The table gives calculated shear modulus, Poisson's ratio, volume per atom and density for 11 crystals that contain tin. The calculations were done in UPET 0.3.1 at the PET-OMat-S level.

| crystal | shear modulus (GPa) | Poisson's ratio | volume per atom (Å³) | density (g/cm³) |
|---|---|---|---|---|
| In2NiSn (P4/mmm) | 7 | 0.441 | 21.3 | 7.92 |
| AgAuSn8 (C222) | 8 | 0.423 | 26.5 | 7.86 |
| CoAgPdSn (Pm) | 25 | 0.392 | 16.4 | 9.93 |
| CuAuSn2 (Imm2) | 27 | 0.336 | 21.7 | 9.52 |
| Al3Cu12Sn (P-6m2) | 46 | 0.335 | 12.9 | 7.73 |
| Cd4SnSe5 (R-3m) | 25 | 0.306 | 24.6 | 6.51 |
| SnO2 (Pa-3) | 98 | 0.279 | 11.5 | 7.22 |
| MgZn3Ge2Sn2N8 (P1) | 74 | 0.270 | 12.9 | 5.74 |
| Mg4ZrSi2SnN8 (P1) | 76 | 0.269 | 12.6 | 3.93 |
| Pt2WSnS8 (C2/m) | 23 | 0.265 | 22.2 | 5.91 |
| SiGe2Sn (P-4m2) | 35 | 0.237 | 25.7 | 4.72 |

- The highest shear modulus we found belongs to SnO2, at 98 GPa. The lowest belongs to In2NiSn, at 7 GPa.
- When we compare the shear modulus with the volume per atom, we see that a higher shear modulus usually comes with a smaller volume per atom.
- One case that goes against this is SiGe2Sn compared with In2NiSn. With a shear modulus of 35 GPa against 7 GPa, SiGe2Sn has the higher shear modulus, but its volume per atom of 25.7 Å³ is larger than the 21.3 Å³ of In2NiSn.

Keep in mind that these calculations cannot show whether every one of these crystals can be made. Some are only known on paper.